Calculated minimum direct gap, lattice parameter a and formation energy for crystals with the cubic perovskite structure

This table covers minimum direct gap, lattice parameter a and formation energy for 9 crystals with the cubic perovskite structure. The numbers come from calculations. They were run in Quantum ESPRESSO with LDA.

| crystal | minimum direct gap (eV) | a (Å) | formation energy (eV/atom) |
|---|---|---|---|
| CsNbO3 | 1.30 | 4.07 | -2.70 |
| BaSnO3 | 1.52 | 4.09 | -2.57 |
| HfGeO3 | 1.86 | 4.03 | -2.45 |
| BaLiH3 | 2.30 | 3.90 | -0.68 |
| SrSnO3 | 2.52 | 4.02 | -2.55 |
| LiSrH3 | 2.54 | 3.70 | -0.69 |
| CaSnO3 | 3.06 | 3.98 | -2.43 |
| SrZrO3 | 3.56 | 4.10 | -3.63 |
| CaHfO3 | 3.95 | 4.04 | -3.59 |

The top value of the lattice parameter a belongs to SrZrO3: 4.10 Å. The bottom value belongs to LiSrH3: 3.70 Å. There is an inverse trend here. Where the formation energy is higher, the lattice parameter a is mostly smaller. Not every pair fits. BaSnO3 has the higher formation energy, -2.57 eV/atom compared with -3.59 eV/atom for CaHfO3. Its lattice parameter a, 4.09 Å, is larger than the 4.04 Å of CaHfO3. Consider CaSnO3 3.98 Å, SrSnO3 4.02 Å, BaSnO3 4.09 Å. One element is replaced by the next in its group. The lattice parameter a goes up each time.